The table below lists the calculated density of states near the Fermi level and maximum atomic spin moment of 10 crystals that contain lead, obtained with LAK in VASP. The crystal structures used here had previously been relaxed with PBEsol. The mean atomic mass is not a calculated result: it follows directly from the formula.

| crystal | mean atomic mass (u) | DOS within 0.2 eV of the Fermi level (states/eV per atom) | max. spin moment of an atom (μB) |
|---|---|---|---|
| ErZnPb (half-Heusler) | 147 | 1.555 | 2.63 |
| NbMnPb (P-62m) | 118 | 0.552 | 3.80 |
| CaMnPb (P4/nmm) | 101 | 0.578 | 4.12 |
| Ir2Pb2O5 (P4/mmm) | 98 | 0.300 | 0.97 |
| TaRuPb2O6 (Pmm2) | 79 | 0.205 | 0.75 |
| RuPbO3 (I4/mcm) | 71 | 0.327 | 1.36 |
| VPb2SbO6 (Pmm2) | 68 | 0.153 | 0.97 |
| VPb2SbO6 (Amm2) | 68 | 0.271 | 1.61 |
| Cr4AlPbC2 (P-6m2) | 58 | 0.298 | 2.48 |
| VPbO4 (Cmmm) | 54 | 0.045 | 0.96 |

If the rows are compared pairwise, the one with the higher density of states near the Fermi level usually also has the higher mean atomic mass. Compare Cr4AlPbC2 with TaRuPb2O6. With 0.298 states/eV per atom against 0.205 states/eV per atom, Cr4AlPbC2 has the higher density of states near the Fermi level, and still its mean atomic mass is lower: 58 u against 79 u. Reading down the column, ErZnPb has the highest density of states near the Fermi level, 1.555 states/eV per atom, and VPbO4 the lowest, 0.045 states/eV per atom. For Ir2Pb2O5 the density of states near the Fermi level is 0.300 states/eV per atom, for Cr4AlPbC2 it is 0.298 states/eV per atom, nearly equal. Their mean atomic mass, however, is 98 u and 58 u respectively.